The formation energy and band gap shown for these 10 crystals that contain oxygen are calculated values, obtained with PBEsol in CP2K. Unlike the other columns, the mean atomic mass comes straight from the formula rather than from the calculations.

| crystal | structure | formation energy (eV/atom) | band gap (eV) | mean atomic mass (u) |
|---|---|---|---|---|
| LaTaO4 | Cmc2_1 | -3.3351 | 3.4 | 64 |
| La3YAl4O12 | Im-3m | -3.3233 | 3.1 | 40 |
| Ba2ZrTiO6 | Pmm2 | -3.2995 | 2.3 | 51 |
| Ba2TaBiO6 | Amm2 | -2.5264 | 0.6 | 76 |
| Ti3SnO8 | P-4 | -2.5204 | 3.5 | 33 |
| HfWGe2O8 | Cmm2 | -2.1678 | 0.0 | 53 |
| ReWMo2O12 | Imm2 | -1.9678 | 0.0 | 47 |
| NbSb2O6 | Pbca | -1.6872 | 0.0 | 48 |
| Sr4As2O | I4/mmm | -1.6301 | 1.2 | 74 |
| BiFeO3 | R3m | -1.2181 | 0.0 | 63 |

With formation energies of -2.5264 eV/atom and -2.5204 eV/atom, Ba2TaBiO6 and Ti3SnO8 are almost level in formation energy, but not in band gap, where they reach 0.6 eV and 3.5 eV. Sorting the table by formation energy reveals a broad trend: crystals with a higher formation energy mostly have a smaller band gap. The rule does not hold for every pair. Sr4As2O has a higher formation energy than HfWGe2O8 (-1.6301 eV/atom against -2.1678 eV/atom), yet a larger band gap (1.2 eV against 0.0 eV).

These results say nothing about whether each crystal can be made. Some of them have so far existed only on paper.